This table gives calculated change in volume per atom and distance to the site's neighbours for 10 sulfur-doped crystals. The calculations used PBEsol and were run in VASP.

| crystal | crystal structure | defect | change in volume (%) | mean distance to neighbours (Å) |
|---|---|---|---|---|
| ZrBN2Cl | I-4m2 | S-doped, cell of 25 atoms | 5.561 | 1.711 |
| Ga2AsN | P3m1 | S-doped, cell of 32 atoms | 5.001 | 2.459 |
| LiF | wurtzite | S-doped, cell of 36 atoms | 4.915 | 2.336 |
| Sn3N4 | P6_3/m | S-doped, cell of 28 atoms | 4.421 | 2.479 |
| PbO2 | rutile | S-doped, cell of 24 atoms | 3.722 | 2.533 |
| Zr4O | Pm-3m | S-doped, cell of 35 atoms | 3.076 | 2.441 |
| Ge3N4 | P31c | S-doped, cell of 28 atoms | 2.807 | 2.341 |
| GaSb | zinc blende | S-doped, cell of 32 atoms | -0.860 | 2.510 |
| InSb | zinc blende | S-doped, cell of 32 atoms | -0.958 | 2.693 |
| PdTe | NiAs type | S-doped, cell of 32 atoms | -1.427 | 2.675 |

Of all entries, S-doped ZrBN2Cl has the largest change in volume per atom (5.561 %) and S-doped PdTe the smallest change in volume per atom (-1.427 %). Crystals with a larger change in volume per atom tend to have a smaller distance to the site's neighbours. S-doped Sn3N4 and S-doped Ge3N4 go against this. S-doped Sn3N4 has the larger change in volume per atom (4.421 % against 2.807 %), yet its distance to the site's neighbours is larger (2.479 Å against 2.341 Å). The mean change in volume per atom is 4.447 % among the 4 crystals that contain nitrogen and 1.411 % among the others.